**Calculated change in volume per atom, substitution energy and distance to the site's neighbours of point defects in crystals that contain silicon**

We list 13 point defects in crystals that contain silicon in the table below. Each row shows the change in volume per atom, substitution energy and distance to the site's neighbours of one crystal. These values were computed with PBEsol in VASP 6.6.1.

| crystal | crystal structure | defect | change in volume (%) | substitution energy (eV) | mean distance to neighbours (Å) |
|---|---|---|---|---|---|
| Si3Sn3N8 | P-6 | S-doped, cell of 28 atoms | 6.56 | 3.0 | 2.1654 |
| CoSi2 | fluorite | Au-doped, cell of 24 atoms | 3.84 | 2.0 | 2.4992 |
| NiSi2 | fluorite | Mo-doped, cell of 48 atoms | 1.34 | 1.3 | 2.4365 |
| Ba3Si4 | P4_2/mnm | Cs-doped, cell of 28 atoms | 1.24 | 2.0 | 3.5016 |
| HfSi2 | Cmcm | Al-doped, cell of 30 atoms | 0.42 | 0.1 | 2.7087 |
| CoWSi4 | P4/mmm | Ni-doped, cell of 24 atoms | 0.35 | 0.5 | 2.3103 |
| ScCo2Si2 | I4/mmm | Ni-doped, cell of 25 atoms | 0.11 | 0.1 | 2.2485 |
| TaSi3C4 | P3m1 | N-doped, cell of 32 atoms | -0.72 | -1.1 | 1.9354 |
| Si3Sn | P3m1 | Al-doped, cell of 36 atoms | -0.88 | -0.1 | 2.4261 |
| Si2GeSn | P-4m2 | Ga-doped, +2% biaxial strain in the (001) plane, cell of 32 atoms | -0.94 | 0.0 | 2.4194 |
| SiSn | P3m1 | As-doped, cell of 36 atoms | -0.99 | 0.4 | 2.5403 |
| Si7Sn | I-42m | As-doped, cell of 32 atoms | -1.62 | 0.0 | 2.4575 |
| FePdSi4 | R-3m | Ni-doped, cell of 24 atoms | -2.68 | -0.3 | 2.3464 |

Among these crystals, the substitution energy is highest for S-doped Si3Sn3N8 (3.0 eV). It is lowest for N-doped TaSi3C4 (-1.1 eV). The table shows a tendency. The substitution energy mostly grows with the change in volume per atom. Compare N-doped TaSi3C4 with As-doped Si7Sn. The change in volume per atom is larger for N-doped TaSi3C4 (-0.72 % against -1.62 %). The substitution energy is lower for N-doped TaSi3C4 (-1.1 eV against 0.0 eV). This runs against the tendency. Every defect is neutral. The pure elements serve as the source and sink of the exchanged atoms.